We take 12 crystals that contain tungsten and compare their longitudinal speed of sound, shear modulus and Poisson's ratio, calculated with SevenNet-l3i5 using SevenNet 0.13.0. The mean atomic mass is not a calculated result. It follows directly from the formula.

```
crystal            longitudinal speed of sound (km/s)  mean atomic mass (u)  shear modulus (GPa)  Poisson's ratio
SrCaW2O8 (I-4)                                    4.1                    52                 26.1           0.3234
CuIrW2 (Pmm2)                                     4.5                   156                 55.5           0.4081
ZnCdW2O8 (P2)                                     4.6                    56                 34.0           0.3638
NiPt4WMoSi5 (Pm)                                  4.6                   105                 46.8           0.3857
SrMnWO6 (P312)                                    5.1                    47                 39.8           0.3097
Hf4W2C3N3 (Pm)                                    5.1                    97                 65.2           0.3888
TaWMoAsP2 (Cm)                                    5.2                   100                 72.9           0.3239
Ti2TaWSi4 (Pmm2)                                  5.5                    72                 62.8           0.3176
Ti2NbCo8W (Pmm2)                                  5.6                    70                 70.1           0.3472
HfTi2WSi4 (Pm)                                    5.8                    71                 64.5           0.3332
HfWN2 (P-6m2)                                     6.0                    98                102.0           0.3749
Zr4TaNbW2C8 (P-1)                                 7.1                    69                147.5           0.2758
```

Crystals with a higher longitudinal speed of sound tend to have a higher shear modulus as well, though not in every case. Compare HfTi2WSi4 and TaWMoAsP2. The longitudinal speed of sound of HfTi2WSi4 is higher (5.8 km/s against 5.2 km/s), but its shear modulus is lower (64.5 GPa against 72.9 GPa).